**Computed mean nearest-neighbour distance and density for crystals of space group P2/m**

We calculate the mean nearest-neighbour distance and density of 10 crystals of space group P2/m with PET-OMat-S, using UPET, and collect the results in the table below. Unlike the other columns, the mean atomic mass comes directly from the formula rather than from the calculations.

| crystal | mean nearest-neighbour distance (Å) | density (g/cm³) | mean atomic mass (u) |
|---|---|---|---|
| Ni4Hg3Sn3 | 2.6444 | 10.822 | 119 |
| TiTa2VSi4 | 2.5021 | 7.318 | 72 |
| TiTaRu2Si4 | 2.4941 | 7.716 | 68 |
| Cr3CoAs4 | 2.4714 | 6.822 | 64 |
| Al8CoNi4Rh | 2.4418 | 5.396 | 44 |
| TiAl4Mo | 2.6651 | 4.481 | 42 |
| YAl2GaN4 | 2.1053 | 5.364 | 34 |
| HfSi3O8 | 1.8308 | 5.913 | 33 |
| Sc7AlN8 | 2.2170 | 4.212 | 28 |
| Li2FeCoO4 | 1.9859 | 4.764 | 24 |

Ni4Hg3Sn3 has the highest density in the table (10.822 g/cm³), and Sc7AlN8 has the lowest density (4.212 g/cm³). Crystals with a higher density tend to have a higher mean atomic mass as well, although the trend is not strict. HfSi3O8 departs from this trend: its density is higher than that of TiAl4Mo (5.913 g/cm³ against 4.481 g/cm³), yet its mean atomic mass is lower (33 u against 42 u). Although the atoms of TiAl4Mo are heavier, it is the less dense of the two because they take up more room, with a volume per atom of 15.55 Å³ against 9.14 Å³ for HfSi3O8. Since density is the mean atomic mass divided by the volume per atom, this difference in volume accounts for the result. The mean density is 4.863 g/cm³ among the 4 crystals that contain aluminium and 7.226 g/cm³ among the others.